## Calculated density of states near the Fermi level and work function of films with (0001) faces

For 7 films with (0001) faces we compute the density of states near the Fermi level and work function with r2SCAN, using the unnamed plane-wave code, and collect the results in the table below. Before these calculations, we relax the crystal structures with PBEsol.

```
crystal          crystal structure                    film  DOS within 0.2 eV of the Fermi level (states/eV per atom)  work function (eV)
HfSn2(0001)                 P6_222                   7.6 Å                                                      0.755                4.03
IrRu(0001)                   P-3m1                   8.6 Å                                                      0.846                5.45
Fe6SiSn(0001)                    –  8 Å, Si at the surface                                                      0.859                4.65
Fe3Sn(0001)               P6_3/mmc                   8.5 Å                                                      0.807                4.57
Mn3Ni3Sn2(0001)                  –  8 Å, Ni at the surface                                                      0.539                4.66
Fe6GeSn(0001)                    –  8 Å, Ge at the surface                                                      0.858                4.61
GaFe6Sn(0001)                    –  8 Å, Ga at the surface                                                      0.773                4.68
```

In this table the work function and the density of states near the Fermi level show no clear relation. Mn3Ni3Sn2(0001) and Fe6GeSn(0001) have nearly the same work function, 4.66 eV and 4.61 eV, yet their density of states near the Fermi level differs clearly: 0.539 states/eV per atom against 0.858 states/eV per atom. The work function spans a range from 4.03 eV for HfSn2(0001) to 5.45 eV for IrRu(0001).